# Crystals that contain antimony and their calculated band gaps

What you see in the table are the band gaps of 19 crystals that contain antimony, calculated with HSE06@PBE using GPAW 26.7.0. We took the structures as relaxed with PBEsol and did not relax them again. The mean atomic mass is not a calculated result. It follows directly from the formula.

| crystal | structure | band gap (eV) | mean atomic mass (u) |
|---|---|---|---|
| NaSbO3 | Pnma | 2.81 | 38.5 |
| Li2TaSbO6 | R-3 | 4.96 | 41.3 |
| NbSb3O10 | Cm | 2.82 | 44.2 |
| K3SbS3 | R3c | 3.39 | 47.9 |
| CsSb4F13 | I-4 | 5.91 | 48.2 |
| KSbO2 | C2/c | 2.87 | 48.2 |
| Mg3SbAs | C2/m | 0.94 | 53.9 |
| Al4SbAs3 | Pmm2 | 1.42 | 56.8 |
| AlGa2SbP2 | Cm | 1.43 | 58.4 |
| Cs2LiSbCl6 | Fm-3m | 3.78 | 60.7 |
| Ga6SbAsP4 | Pm | 1.23 | 61.6 |
| AlGa3SbAsP2 | Amm2 | 1.14 | 61.8 |
| AlGaSbP | Pmm2 | 0.88 | 62.4 |
| InCdSbS4 | I-4 | 1.37 | 68.2 |
| AlSb | zinc blende | 1.73 | 74.4 |
| Al2In3SbAs4 | Cm | 1.00 | 82.0 |
| GaAlSb2 | Ima2 | 1.03 | 85.1 |
| Al2Ga3InSb6 | Cm | 0.82 | 92.4 |
| BaSr2Sb2 | Cmc2_1 | 0.86 | 111.2 |

Of all the crystals here, CsSb4F13 has the largest band gap, at 5.91 eV, and Al2Ga3InSb6 has the smallest, at 0.82 eV. As a rough pattern, crystals with a larger band gap tend to have a lower mean atomic mass, though not every pair follows it.

One pair that breaks the pattern is AlSb and Mg3SbAs. The band gap of AlSb is 1.73 eV and that of Mg3SbAs is 0.94 eV, yet the mean atomic mass of AlSb, 74.4 u, is higher than the 53.9 u of Mg3SbAs. Look also at CsSb4F13 and NaSbO3. Here CsSb4F13 has the larger band gap, 5.91 eV against 2.81 eV, while its mean atomic mass, at 48.2 u, is higher than that of NaSbO3, which is 38.5 u. It is worth remembering that some of these crystals exist only on paper, and calculations of this kind do not show which of them can be made.